Listed below are 8 films that contain niobium with their work function and mean nearest-neighbour distance. These are calculated values, obtained with PBEsol in the unnamed code.

| crystal | crystal structure | film | work function (eV) | mean nearest-neighbour distance (Å) |
|---|---|---|---|---|
| NbVIr2(101) | – | 9 Å, V at the surface | 4.73 | 2.594 |
| TaNb4Mo5(110) | P4/mmm | 4.5 Å | 4.51 | 2.620 |
| NbSi2(0001) | – | 9 Å, Nb at the surface | 4.05 | 2.562 |
| Nb2W(001) | I4/mmm | 9.7 Å | 3.92 | 2.731 |
| Ti4NbRu5(101) | P4/m | 11.2 Å | 3.83 | 2.537 |
| TaNbC2(10-10) | R-3m | 3.6 Å | 3.76 | 2.094 |
| Ti3NbCN3(010) | Cm | 4.5 Å | 3.61 | 2.058 |
| Nb4CrN5(001) | I4/mmm | 11.0 Å | 3.33 | 2.124 |

Of the crystals in the table, NbVIr2(101) has the largest work function, at 4.73 eV, and Nb4CrN5(001) has the smallest work function, at 3.33 eV. There is a general tendency for the work function to be larger where the mean nearest-neighbour distance is larger. For Nb2W(001) and NbVIr2(101) the tendency is reversed. The mean nearest-neighbour distance is 2.731 Å for Nb2W(001) and 2.594 Å for NbVIr2(101), while the work function is 3.92 eV and 4.73 eV, so that the work function of Nb2W(001) is smaller despite its larger mean nearest-neighbour distance.